**Crystals of space group P6_3/mmc: formation energy and lattice thermal conductivity at 300 K**

The table below lists the formation energy and lattice thermal conductivity at 300 K of 9 crystals of space group P6_3/mmc, all of which I calculated with PBEsol in VASP 6.6.1.

```
crystal	formation energy (eV/atom)	lattice thermal conductivity at 300 K (W/(m K))
YAgO2	-2.348	14
CsMgCl3	-2.030	1
AlAuO2	-1.978	39
Ga2O3	-1.899	7
InTlS2	-0.546	1
NaBeP	-0.446	14
LiBC	-0.399	89
NaBeAs	-0.373	10
NaBeSb	-0.158	7
```

In the series NaBeP 14 W/(m K), NaBeAs 10 W/(m K), NaBeSb 7 W/(m K) a single element is replaced by the next one down its group each time, and each replacement lowers the lattice thermal conductivity at 300 K. I find no clear connection between lattice thermal conductivity at 300 K and formation energy among these crystals.